The 6 crystals of space group P-1 that contain iodine in this table are compared by lattice parameter b, lattice parameter c and band gap. The calculations used r2SCAN+D3(BJ)-ATM and were run in the unnamed code. The mean atomic mass is obtained from the formula alone and is not an outcome of the calculations.

\begin{tabular}{lrrrr}
\hline
crystal & b (Å) & c (Å) & band gap (eV) & mean atomic mass (u) \\
\hline
SbI3Cl8 & 7.09 & 7.741 & 1.43 & 65.5 \\
SbI3F8 & 6.36 & 7.411 & 1.96 & 54.5 \\
TeH2C6S2I2 & 8.17 & 9.594 & 0.64 & 40.0 \\
H2SeC6S2I2 & 8.41 & 8.914 & 0.00 & 36.2 \\
H2C6S2I2O & 7.55 & 9.792 & 0.00 & 31.4 \\
HC4IN & 6.53 & 11.580 & 1.45 & 27.1 \\
\hline
\end{tabular}

- Sorted by lattice parameter c, the crystals fall roughly into the reverse order by mean atomic mass. A larger lattice parameter c usually comes with a lower mean atomic mass.
- Compare SbI3Cl8 (lattice parameter c 7.741 Å, mean atomic mass 65.5 u) with SbI3F8 (lattice parameter c 7.411 Å, mean atomic mass 54.5 u). The lattice parameter c is larger for SbI3Cl8, but the mean atomic mass is higher, contrary to the tendency.
- HC4IN has the largest lattice parameter c in the table (11.580 Å). The smallest lattice parameter c is found for SbI3F8 (7.411 Å).